We calculated density, density of states near the Fermi level and formation energy for 15 crystals of three elements. The method was PBE. The program was SIESTA 5.4.2. The results are listed below. Unlike the other columns, the mean atomic mass needs no calculation. It is fixed by the formula.

```
crystal   structure  density (g/cm³)  DOS within 0.2 eV of the Fermi level (states/eV per atom)  formation energy (eV/atom)  mean atomic mass (u)
Nb2CuRu      I4/mmm             9.38                                                      0.802                     -0.0392                  87.6
MgMn2B2        Cmmm             5.17                                                      0.666                     -0.3045                  31.2
CoNi3Sn4       P2/m             8.33                                                      0.619                     -0.0753                  88.7
TaWC            R3m            15.70                                                      0.517                     -0.2667                 125.6
TaMoN2         Pnnm            12.02                                                      0.462                     -0.9036                  76.2
Mg2AgSn2   I4_1/amd             5.34                                                      0.418                     -0.0675                  78.8
In2AgSn       P-3m1             7.55                                                      0.418                      0.0682                 114.1
Na6ZnGa2       C2/m             2.34                                                      0.400                     -0.0151                  38.1
In4CN3        Pm-3m             7.83                                                      0.376                      0.4970                  64.2
NaCu4Bi2       R-3m             7.96                                                      0.366                      0.0632                  99.3
CoPdSi2      P2_1/m             6.83                                                      0.331                     -0.5016                  55.4
MgZn2Hg     Heusler             8.40                                                      0.318                      0.0264                  88.9
Al5NiCu4       C2/m             5.33                                                      0.248                     -0.2942                  44.8
MgZn2Cu     Heusler             6.21                                                      0.228                     -0.0525                  54.7
InB3P4          R3m             3.67                                                      0.214                     -0.1635                  33.9
```

The density ranges from 2.34 g/cm³ for Na6ZnGa2 to 15.70 g/cm³ for TaWC. The densities mostly follow the mean atomic masses. A crystal with a higher mean atomic mass usually has a higher density.

In2AgSn and TaMoN2 are one exception to this. The mean atomic mass of In2AgSn is higher (114.1 u against 76.2 u). Its density is lower (7.55 g/cm³ against 12.02 g/cm³). Density equals mean atomic mass over volume per atom. The atoms of In2AgSn are heavier than those of TaMoN2. They also take up more room, at 25.1 Å³ against 10.5 Å³. The volume wins, so In2AgSn is the less dense crystal. NaCu4Bi2 and Nb2CuRu likewise break the pattern. The mean atomic mass is higher for NaCu4Bi2 (99.3 u) than for Nb2CuRu (87.6 u). The density of NaCu4Bi2 (7.96 g/cm³) is still lower than that of Nb2CuRu (9.38 g/cm³). The volume per atom is 20.7 Å³ for NaCu4Bi2 and 15.5 Å³ for Nb2CuRu. This difference outweighs the heavier atoms of NaCu4Bi2. That is why NaCu4Bi2 is less dense than Nb2CuRu.